### Volume per atom and formation energy computed for crystals that contain titanium

This file covers 7 crystals that contain titanium. Their volume per atom and formation energy are results of calculations with MACE-MPA-0 in MACE, not measured values.

| crystal | volume per atom (Å³) | formation energy (eV/atom) |
|---|---|---|
| TiTa2NbCo8 (P3m1) | 12.7 | −0.231 |
| Ti4Al7Co (Imm2) | 15.3 | −0.412 |
| TiP (WC type) | 15.5 | −1.079 |
| Zr2Hf2TiN5 (R-3m) | 11.5 | −1.770 |
| Ti3NO2 (P-3m1) | 9.8 | −2.313 |
| BaMgZrTiO6 (F-43m) | 13.4 | −2.943 |
| Ba2SrTi3O9 (Pmm2) | 13.0 | −3.250 |

In this table, the formation energy and the volume per atom show no clear relation.